The table lists longitudinal speed of sound, Poisson's ratio, heat capacity at 300 K and c-axis thermal expansion coefficient at 300 K for 10 crystals of space group P6_3/mmc. All values were calculated with PET-OMAD-S in UPET.

```
crystal  longitudinal speed of sound (km/s)  Poisson's ratio  isobaric heat capacity at 300 K (J/(K·mol of atoms))  c-axis thermal expansion coefficient at 300 K (×10⁻⁶/K)
C                                    17.510             0.09                                                  6.64                                                     1.23
Li3N                                  8.987             0.21                                                 18.42                                                    22.11
MoB2                                  8.783             0.20                                                 16.08                                                     4.53
Si                                    8.076             0.26                                                 20.15                                                    −5.03
AlCuO2                                7.415             0.31                                                 17.99                                                    −1.34
KNbO2                                 6.889             0.24                                                 20.36                                                    13.74
NaNbS2                                5.733             0.25                                                 22.44                                                    24.58
KNbS2                                 5.550             0.27                                                 22.65                                                     4.05
Ti2Sn                                 5.251             0.30                                                 23.83                                                    17.21
BaLiSb                                3.599             0.20                                                 24.06                                                    12.04
```

The highest longitudinal speed of sound is found for C (17.510 km/s), the lowest for BaLiSb (3.599 km/s). Where the heat capacity at 300 K is higher, the longitudinal speed of sound is usually lower. Against this trend, the longitudinal speed of sound of Li3N (8.987 km/s) is higher than that of MoB2 (8.783 km/s), even though the heat capacity at 300 K of Li3N (18.42 J/(K·mol of atoms)) is higher than that of MoB2 (16.08 J/(K·mol of atoms)).